For 8 crystals that contain aluminium I computed the band gap and effective hole mass with LDA in CP2K. The table gives the results. The crystal structures had been relaxed with r2SCAN before these calculations.

```
crystal	structure	band gap (eV)	hole mass (mₑ)
Al5BN6	P3m1	4.36	0.9
Mg4ScAlO7	P6_3/mmc	3.35	1.3
Al6As5P	Cm	1.49	0.2
AlAs	wurtzite	1.68	0.3
LaAl2BiO6	P4_2/mcm	2.65	1.2
Al5InN6	P3m1	1.54	0.8
ScAl3N4	Pm	3.55	3.0
AlGaTeS2	Imm2	1.83	1.5
```

Most crystals with a larger band gap also have a larger effective hole mass. One exception is Al5BN6: its band gap is larger than that of AlGaTeS2 (4.36 eV against 1.83 eV), yet its effective hole mass is smaller (0.9 mₑ against 1.5 mₑ). The mean band gap is 3.15 eV for the 3 crystals that contain nitrogen and 2.20 eV for the remaining ones.